Calculated minimum direct gap, density and mean nearest-neighbour distance of crystals that contain nitrogen

We calculated the minimum direct gap, density and mean nearest-neighbour distance of 17 crystals that contain nitrogen with r2SCAN, using VASP, and collected the results in the table below.

```
crystal             minimum direct gap (eV)  density (g/cm³)  mean nearest-neighbour distance (Å)
Ba2ZnN2 (I4/mmm)                       0.77              5.4                               2.1482
CaCN2 (P6_3/mmc)                       3.97              2.3                               1.5391
YScIn2N4 (P3m1)                        1.19              5.5                               2.1533
Zn2SiGeN4 (Pc)                         3.24              5.5                               1.8296
Zr3Si3N8 (C2)                          1.96              4.7                               1.7984
Al4GaP4N (Imm2)                        1.02              2.9                               2.1869
YSc3AlN5 (Imm2)                        1.18              4.6                               2.1947
ScIn2N3 (P-3m1)                        1.62              7.1                               2.2957
Sc2GaN3 (P6_3/mmc)                     1.87              4.4                               2.0950
YScAl2N4 (C2/m)                        2.11              4.7                               2.1098
LaAlInN3 (P3m1)                        0.99              6.9                               2.2810
Si2GeN4 (R3m)                          3.22              5.0                               1.8431
HfZnAl2N4 (Pm)                         2.96              6.2                               1.9178
Ca3PN (Pm-3m)                          1.14              2.6                               2.5506
CsCSN (Pnma)                           4.77              3.0                               1.7928
BNO4 (P3_121)                          6.03              3.3                               1.3964
CaCd2C3N6 (C2/m)                       3.21              3.9                               1.5231
```

Crystals with a larger mean nearest-neighbour distance tend to have a smaller minimum direct gap. ScIn2N3 and Ba2ZnN2 are an exception. ScIn2N3 has a larger mean nearest-neighbour distance than Ba2ZnN2 (2.2957 Å and 2.1482 Å), but a larger minimum direct gap (1.62 eV and 0.77 eV).